**Crystals that contain hafnium: band gaps**

For 12 crystals that contain hafnium, the table gives the band gaps as calculated with B3LYP in VASP. A relaxation with PBE provides the crystal structures for these calculations. The mean atomic mass is not a calculated result. It follows from the formula.

```json
[
  {"crystal": "HfO2", "structure": "I4_1/amd", "band gap (eV)": 6.326, "mean atomic mass (u)": 70},
  {"crystal": "HfNiF6", "structure": "Fm-3m", "band gap (eV)": 6.097, "mean atomic mass (u)": 44},
  {"crystal": "ZrHf3O8", "structure": "P1", "band gap (eV)": 5.765, "mean atomic mass (u)": 63},
  {"crystal": "ZrHf2SnO8", "structure": "I-42m", "band gap (eV)": 5.514, "mean atomic mass (u)": 58},
  {"crystal": "HfTiPb2O6", "structure": "P4mm", "band gap (eV)": 4.121, "mean atomic mass (u)": 74},
  {"crystal": "HfTiO4", "structure": "P-42_1m", "band gap (eV)": 4.016, "mean atomic mass (u)": 48},
  {"crystal": "Hf2TiSnPb4O12", "structure": "Imm2", "band gap (eV)": 3.941, "mean atomic mass (u)": 77},
  {"crystal": "HfSnO4", "structure": "P-4m2", "band gap (eV)": 3.483, "mean atomic mass (u)": 60},
  {"crystal": "HfTiGe2O8", "structure": "Immm", "band gap (eV)": 3.341, "mean atomic mass (u)": 42},
  {"crystal": "HfTiSi2O8", "structure": "Immm", "band gap (eV)": 3.281, "mean atomic mass (u)": 34},
  {"crystal": "HfSn3S8", "structure": "R-3m", "band gap (eV)": 1.896, "mean atomic mass (u)": 66},
  {"crystal": "Hf4SeS7", "structure": "R3m", "band gap (eV)": 1.729, "mean atomic mass (u)": 85}
]
```

Sorting by band gap does not bring the mean atomic mass values into any clear order. With 4.016 eV and 3.941 eV, HfTiO4 and Hf2TiSnPb4O12 hardly differ in band gap. Their mean atomic masses, 48 u and 77 u, differ clearly.